## Comparing density and lattice parameter b across crystals of space group P1 that contain tin

All of the numbers in the following table come from calculations with LDA, run in CP2K. They give the density and lattice parameter b of 9 crystals of space group P1 that contain tin.

```
crystal,density (g/cm³),b (Å)
Cd2GeSnAs4,5.71,7.259
Ge2SnTe2Se,6.29,7.182
Na2ZnSnO4,5.56,7.089
Ge4Sn2TeSe5,6.11,7.025
Si3Ge5SnPb,5.53,6.972
SnSeS,5.50,6.444
Si3Sn5,5.65,6.394
Si6GeSnC4,4.27,5.597
ScInSiSnO7,5.01,5.435
```

If we sort the table by lattice parameter b, Cd2GeSnAs4 comes out on top with 7.259 Å, and ScInSiSnO7 sits at the bottom with 5.435 Å. There is a clear trend between the density and the lattice parameter b. On the whole, the crystals with a higher density also show a larger lattice parameter b. We should not expect the rule to hold for every pair. For Si3Sn5 and Si3Ge5SnPb, the density values are 5.65 g/cm³ and 5.53 g/cm³, so Si3Sn5 has the higher one, but the lattice parameter b values are 6.394 Å and 6.972 Å, and the lattice parameter b of Si3Sn5 is smaller. The mean lattice parameter b is 6.099 Å for the 4 crystals that contain silicon and 7.000 Å for the crystals that remain.